The following table contains calculated density and minimum direct gap for 18 crystals of three elements. The calculations used GFN1-xTB as implemented in tblite.

| crystal | density (g/cm³) | minimum direct gap (eV) |
|---|---|---|
| W2SeS3 (Pmc2_1) | 8.618 | 1.91 |
| Ag4BrCl3 (P4/mmm) | 6.443 | 0.97 |
| Ag2BrCl (R-3m) | 5.878 | 1.79 |
| Si3Ge4Sn (Pmm2) | 4.250 | 0.42 |
| B2AsP (P3m1) | 4.226 | 2.57 |
| B2AsP (Cm) | 4.224 | 2.24 |
| Si2GeN4 (I-42d) | 4.020 | 3.68 |
| B5As2P3 (Imm2) | 3.979 | 2.05 |
| Si3Ge2C3 (Cmm2) | 3.866 | 0.36 |
| B3AsP2 (Pmm2) | 3.798 | 1.81 |
| Si7SnC8 (Cm) | 3.713 | 2.35 |
| Si5CN8 (R-3m) | 3.710 | 0.62 |
| AlB5N6 (R3) | 3.378 | 5.25 |
| B5P2N3 (R3m) | 3.186 | 1.17 |
| TiSi6C7 (R3m) | 3.161 | 0.82 |
| B6P5N (P31m) | 3.001 | 2.72 |
| B6P5N (Cm) | 2.998 | 2.50 |
| B2PN (Cmm2) | 2.170 | 1.20 |

AlB5N6 has the largest minimum direct gap in the table, 5.25 eV. The smallest value, 0.36 eV, belongs to Si3Ge2C3. No clear relation between the minimum direct gap and the density is apparent in the table. For the 4 crystals that contain carbon, the minimum direct gap averages 1.04 eV. The remaining crystals average 2.16 eV.